Table of work function and density of states near the Fermi level for sheets that contain niobium

The table below lists the work function and density of states near the Fermi level of 9 sheets that contain niobium, all calculated with r2SCAN in the unnamed plane-wave code. Before these calculations, the structures were relaxed with PBE+D3(BJ), which is a different method from the one used for the values here.

| crystal | form | work function (eV) | DOS within 0.2 eV of the Fermi level (states/eV per atom) |
|---|---|---|---|
| NbO2 | 3 layers | 7.221 | 0.749 |
| NbSeS | 2 layers | 5.969 | 0.705 |
| NbCoTe2 | 2 layers | 4.541 | 0.693 |
| NbWTe4 | single layer | 5.022 | 0.569 |
| NbS2 | 3 layers | 5.484 | 0.554 |
| NbMoSe4 | 4 layers | 5.690 | 0.540 |
| NbMoS4 | single layer | 6.176 | 0.448 |
| NbWS4 | 2 layers | 6.109 | 0.438 |
| NbWMo2S8 | single layer | 5.976 | 0.286 |

NbO2 has the largest work function in the table, at 7.221 eV. The smallest work function belongs to NbCoTe2, at 4.541 eV. If you sort the crystals by work function, the density of states near the Fermi level jumps around without any clear trend.